The table reports volume per atom, minimum optical phonon frequency and effective electron mass for 11 crystals that contain gallium. These values were not measured but calculated, with PBE in the unnamed plane-wave code.

| crystal | volume per atom (Å³) | min. optical phonon at Γ (cm⁻¹) | electron mass (mₑ) |
|---|---|---|---|
| ScAl2GaO6 (R3) | 9.846 | 182.4 | 0.435 |
| Sc4GaN5 (C2/m) | 11.178 | 106.0 | 0.311 |
| ScAlGa2N4 (Pm) | 12.160 | 141.2 | 0.270 |
| AlGaSeO6 (P-42_1m) | 9.647 | 127.1 | 0.258 |
| AlGaIn2O6 (R3) | 11.219 | 131.0 | 0.218 |
| YGa5N6 (P3m1) | 12.775 | 33.2 | 0.163 |
| AlGaInN3 (Cm) | 12.731 | 87.5 | 0.133 |
| YGa2N3 (Immm) | 11.590 | −263.8 | 0.107 |
| Ga5InP6 (Cm) | 21.759 | 58.3 | 0.095 |
| Ga4AsP3 (Amm2) | 21.541 | 68.6 | 0.088 |
| Al3GaSe6 (R3) | 21.334 | 79.1 | 0.059 |

An inverse relation between effective electron mass and volume per atom is seen: the crystals with a larger effective electron mass mostly show a smaller volume per atom. One deviation is seen for Sc4GaN5 compared with AlGaSeO6: the effective electron mass is larger for Sc4GaN5 (0.311 mₑ) than for AlGaSeO6 (0.258 mₑ), whereas the volume per atom of Sc4GaN5 (11.178 Å³) is larger than that of AlGaSeO6 (9.647 Å³). A mean volume per atom of 10.237 Å³ is obtained for the 3 crystals that contain oxygen, and one of 15.633 Å³ for the rest. The volume per atom is largest for Ga5InP6 (21.759 Å³) and smallest for AlGaSeO6 (9.647 Å³). Where a negative frequency appears in the table, an imaginary mode is indicated, and the structure cannot be regarded as stable in this form.